Calculated density and mean nearest-neighbour distance of crystals that contain phosphorus

Using r2SCAN+SOC in the unnamed code, the density and mean nearest-neighbour distance were calculated for 15 crystals that contain phosphorus, and these values make up the table below. The mean atomic mass is included for comparison, and it is obtained from the chemical formula rather than from the calculations.

| crystal | structure | mean atomic mass (u) | density (g/cm³) | mean nearest-neighbour distance (Å) |
|---|---|---|---|---|
| In4PN3 | P-43m | 66.53 | 6.2 | 2.238 |
| AlIn3PN3 | P3m1 | 55.55 | 5.6 | 2.118 |
| Ga4PN3 | P-43m | 43.99 | 5.5 | 2.033 |
| Sr2SnBiP2 | P4mm | 94.15 | 5.3 | 2.696 |
| B6Sb2PN3 | P31m | 31.78 | 4.9 | 1.762 |
| InP | zinc blende | 72.90 | 4.7 | 2.557 |
| Sr2SnSbP2 | P4mm | 79.61 | 4.6 | 2.659 |
| TiP | P6_3/mmc | 39.42 | 4.2 | 2.464 |
| Al2InAs2P | P3m1 | 58.27 | 4.1 | 2.439 |
| Al2In2P3N | Pmm2 | 48.82 | 4.1 | 2.210 |
| ZnSiP2 | I-42d | 38.85 | 3.4 | 2.283 |
| Al4PN3 | P-43m | 22.62 | 3.0 | 1.992 |
| Al5InP6 | C222 | 36.30 | 2.8 | 2.386 |
| Al3BP4 | P-43m | 26.96 | 2.5 | 2.173 |
| Na3P | ReO3 type | 24.99 | 1.0 | 2.743 |

The density ranges from 1.0 g/cm³ for Na3P, which has the lowest density, up to 6.2 g/cm³ for In4PN3, which has the highest density. The mean atomic mass and the density appear to be linked, since a higher mean atomic mass generally comes with a higher density in this set. An example that breaks the trend is Al2InAs2P, whose mean atomic mass of 58.27 u is higher than the 31.78 u of B6Sb2PN3, but whose density of 4.1 g/cm³ is lower than the 4.9 g/cm³ of B6Sb2PN3. It may seem surprising that Al2InAs2P is less dense than B6Sb2PN3 even though its atoms are heavier. The explanation is that each atom of Al2InAs2P occupies 23.80 Å³, against 10.85 Å³ for B6Sb2PN3, and since density is mean atomic mass over volume per atom, the extra space more than makes up for the heavier atoms. Another case that goes against the trend involves Sr2SnSbP2 and AlIn3PN3, where the mean atomic mass of Sr2SnSbP2 (79.61 u) is higher than that of AlIn3PN3 (55.55 u), while the density of Sr2SnSbP2, at 4.6 g/cm³, is lower than that of AlIn3PN3, at 5.6 g/cm³. Although the atoms of Sr2SnSbP2 are heavier, it is the less dense of the two. This is because they take up more room, with a volume per atom of 28.78 Å³ compared with 16.36 Å³ for AlIn3PN3, and density is the mean atomic mass divided by the volume per atom. The mean density of the other crystals is 3.6 g/cm³, while the 6 that contain nitrogen reach a mean of 4.9 g/cm³.